### Films that contain tellurium: mean nearest-neighbour distance, electron affinity, minimum direct gap and ionisation energy

The table below lists the mean nearest-neighbour distance, electron affinity, minimum direct gap and ionisation energy of 8 films that contain tellurium, all calculated with LDA in VASP 6.6.1.

| crystal | crystal structure | film | mean nearest-neighbour distance (Å) | electron affinity (eV) | minimum direct gap (eV) | ionisation energy (eV) |
|---|---|---|---|---|---|---|
| BaSrTe2(110) | – | 10 Å, Sr at the surface | 3.25 | 3.03 | 1.754 | 4.5 |
| Na2Te(111) | antifluorite | 12.3 Å | 3.06 | 2.18 | 2.135 | 4.3 |
| MgTe(10-10) | NiAs type | 7.3 Å | 2.88 | 4.29 | 1.917 | 5.8 |
| Sb4Te5Se(110) | C2/m | 7.1 Å | 2.77 | 4.49 | 0.483 | 4.9 |
| AgInTe2(110) | I-42d | 4.5 Å | 2.68 | 4.06 | 1.570 | 5.6 |
| Hg2TeSe(11-20) | P3m1 | 8.9 Å | 2.63 | 4.64 | 0.731 | 5.4 |
| HgZnTe2(11-20) | R3m | 4.4 Å | 2.59 | 3.73 | 1.707 | 5.3 |
| Sb4Te3S3(010) | C2/m | 8.2 Å | 2.57 | 4.30 | 0.815 | 5.1 |

On the whole, minimum direct gap and electron affinity pull in opposite directions here: where the minimum direct gap is larger, the electron affinity is usually smaller. Exceptions exist. For MgTe(10-10), the minimum direct gap is 1.917 eV and the electron affinity 4.29 eV, for HgZnTe2(11-20) they are 1.707 eV and 3.73 eV, so the minimum direct gap of MgTe(10-10) is larger while its electron affinity is larger. At the top end of the minimum direct gap range sits Na2Te(111) with 2.135 eV, and at the bottom end sits Sb4Te5Se(110) with 0.483 eV.